**Computed lattice parameter c, volume per atom and band gap for crystals of space group I4_1/a that contain oxygen**

Calculations with WC, carried out in SIESTA, provided the lattice parameter c, volume per atom and band gap of the 14 crystals of space group I4_1/a that contain oxygen given in the table. Mean atomic masses were obtained from the chemical formulas rather than from the calculations.

| crystal | mean atomic mass (u) | c (Å) | volume per atom (Å³) | band gap (eV) |
|---|---|---|---|---|
| BaMoO4 | 50 | 12.7032 | 16.3 | 3.864 |
| WPbO4 | 76 | 12.0203 | 15.0 | 3.083 |
| LaAsO4 | 46 | 11.8269 | 13.3 | 3.656 |
| BiAsO4 | 58 | 11.7503 | 12.9 | 2.522 |
| NaReO4 | 46 | 11.5332 | 13.7 | 3.514 |
| AgReO4 | 60 | 11.5220 | 13.5 | 1.853 |
| SbAsO4 | 43 | 11.5145 | 12.3 | 1.798 |
| LaNbO4 | 49 | 11.5083 | 13.9 | 3.968 |
| InAsO4 | 42 | 11.1611 | 11.1 | 1.002 |
| TiSnO4 | 38 | 10.6059 | 10.8 | 1.882 |
| ZrTiO4 | 34 | 10.4341 | 10.7 | 3.105 |
| HfTiO4 | 48 | 10.3578 | 10.5 | 3.164 |
| ZrHfO4 | 56 | 10.3476 | 11.1 | 4.151 |
| MgCu2O4 | 31 | 9.3230 | 9.7 | 0.503 |

In general, a larger volume per atom is accompanied by a larger lattice parameter c. Counter to this tendency, the lattice parameter c of LaNbO4 (11.5083 Å) is smaller than that of BiAsO4 (11.7503 Å), even though the volume per atom of LaNbO4 is larger (13.9 Å³ vs 12.9 Å³). The mean volume per atom amounts to 10.7 Å³ for the 3 crystals that contain titanium and to 13.0 Å³ for all other crystals in the table.